For 8 crystals that contain lead, the density and density of states near the Fermi level were calculated with rev-vdW-DF2 using VASP. The results are tabulated below.

```
crystal,structure,density (g/cm³),DOS within 0.2 eV of the Fermi level (states/eV per atom)
NiPb2N2,I4/mmm,9.550,0.7
CdPbSeS,Amm2,7.103,0.1
HgPbSe2,P-6m2,6.514,0.2
SnPbSe3,P3m1,6.787,0.3
AlIr3Pb2I2,Imm2,10.803,0.5
TiTaPb2O6,P4/mmm,9.493,0.3
SiPbBiSb,R3m,7.474,0.4
GePbBiAs,R3m,8.065,0.4
```

Where the density was higher, the density of states near the Fermi level was usually higher too. Against this, TiTaPb2O6 had a higher density than SiPbBiSb (9.493 g/cm³ and 7.474 g/cm³), while its density of states near the Fermi level was lower (0.3 states/eV per atom and 0.4 states/eV per atom).